The table holds calculated mean nearest-neighbour distance, electron affinity and minimum direct gap for 7 sheets that contain bromine. The method was rev-vdW-DF2, and the program was Quantum ESPRESSO.

```json
[
  {"crystal": "CdBr2", "form": "turned 180°, Br over Br", "mean nearest-neighbour distance (Å)": 2.80, "electron affinity (eV)": 4.38, "minimum direct gap (eV)": 2.965},
  {"crystal": "PbBrF", "form": "2 layers", "mean nearest-neighbour distance (Å)": 2.76, "electron affinity (eV)": 4.50, "minimum direct gap (eV)": 2.742},
  {"crystal": "PbBr2", "form": "2 layers", "mean nearest-neighbour distance (Å)": 3.06, "electron affinity (eV)": 4.48, "minimum direct gap (eV)": 2.704},
  {"crystal": "SnPbBr4", "form": "single layer", "mean nearest-neighbour distance (Å)": 3.02, "electron affinity (eV)": 4.43, "minimum direct gap (eV)": 2.672},
  {"crystal": "InBr3", "form": "2 layers", "mean nearest-neighbour distance (Å)": 2.71, "electron affinity (eV)": 4.80, "minimum direct gap (eV)": 2.624},
  {"crystal": "Ge2PBr", "form": "2 layers", "mean nearest-neighbour distance (Å)": 2.50, "electron affinity (eV)": 4.52, "minimum direct gap (eV)": 1.180},
  {"crystal": "GePbPBr", "form": "single layer", "mean nearest-neighbour distance (Å)": 2.64, "electron affinity (eV)": 4.63, "minimum direct gap (eV)": 1.003}
]
```

Of all the crystals, PbBr2 has the largest mean nearest-neighbour distance. It is 3.06 Å. At the other end stands Ge2PBr, with 2.50 Å. As a rule, the electron affinity is smaller in the crystals whose mean nearest-neighbour distance is larger. The rule is not strict. The trend has exceptions. One is PbBr2. Its mean nearest-neighbour distance is 3.06 Å, above the 2.80 Å of CdBr2. But its electron affinity, 4.48 eV, is larger than the 4.38 eV of CdBr2. Compare InBr3 and Ge2PBr as well. The mean nearest-neighbour distance is 2.71 Å for InBr3 and 2.50 Å for Ge2PBr. The larger mean nearest-neighbour distance thus belongs to InBr3. Even so, the electron affinity of InBr3 (4.80 eV) is larger than that of Ge2PBr (4.52 eV).